In the table that follows, 10 crystals of space group Pm are listed together with their volume per atom and density, as calculated with PET-MAD-S 1.6 in UPET. No calculation enters the mean atomic mass, which is fixed by the formula of each crystal.

| crystal | volume per atom (Å³) | density (g/cm³) | mean atomic mass (u) |
|---|---|---|---|
| Si4GeSnP8 | 22.2 | 2.951 | 39 |
| Ga2In2SbP3 | 24.8 | 4.878 | 73 |
| AlGa2BAs4 | 20.3 | 4.883 | 60 |
| Si3Ge4Pb | 23.8 | 5.066 | 73 |
| Ga6Sb3As2P | 25.3 | 5.276 | 80 |
| La4HN3F2 | 17.3 | 6.093 | 64 |
| GaIn3As2N2 | 19.9 | 6.163 | 74 |
| LiAg5Sn2 | 18.5 | 8.772 | 98 |
| Pd3PtSiGe3 | 15.9 | 9.913 | 95 |
| Zr2Ta3NbSn2 | 19.7 | 11.117 | 132 |

At one end of the range lies Ga6Sb3As2P, with a volume per atom of 25.3 Å³, and at the other end lies Pd3PtSiGe3, with a volume per atom of 15.9 Å³. A tendency is seen for the density to decrease as the volume per atom increases: crystals with a larger volume per atom mostly show a lower density. The tendency does not hold for Ga6Sb3As2P and Si4GeSnP8. Here Ga6Sb3As2P has the larger volume per atom (25.3 Å³, against 22.2 Å³ for Si4GeSnP8), but its density, 5.276 g/cm³, is higher than the 2.951 g/cm³ found for Si4GeSnP8. That Ga6Sb3As2P is denser than Si4GeSnP8, although its atoms occupy more volume, is due to the greater mass of its atoms. On average they weigh 80 u, as against 39 u in Si4GeSnP8. Zr2Ta3NbSn2 and La4HN3F2 constitute a further case in which the tendency is not obeyed. Despite the larger volume per atom of Zr2Ta3NbSn2 (19.7 Å³, as against 17.3 Å³), the density calculated for Zr2Ta3NbSn2, 11.117 g/cm³, is higher than the 6.093 g/cm³ of La4HN3F2. Despite the larger volume per atom of Zr2Ta3NbSn2, its density exceeds that of La4HN3F2. This follows wholly from the heavier atoms of Zr2Ta3NbSn2, whose mean atomic mass is 132 u, compared with 64 u for La4HN3F2. The crystals GaIn3As2N2 and Zr2Ta3NbSn2 have nearly the same volume per atom (19.9 Å³ and 19.7 Å³), yet their densities differ clearly (6.163 g/cm³ and 11.117 g/cm³). Of the crystals listed, 3 contain phosphorus. Their mean volume per atom is 24.1 Å³, against 19.3 Å³ for the others.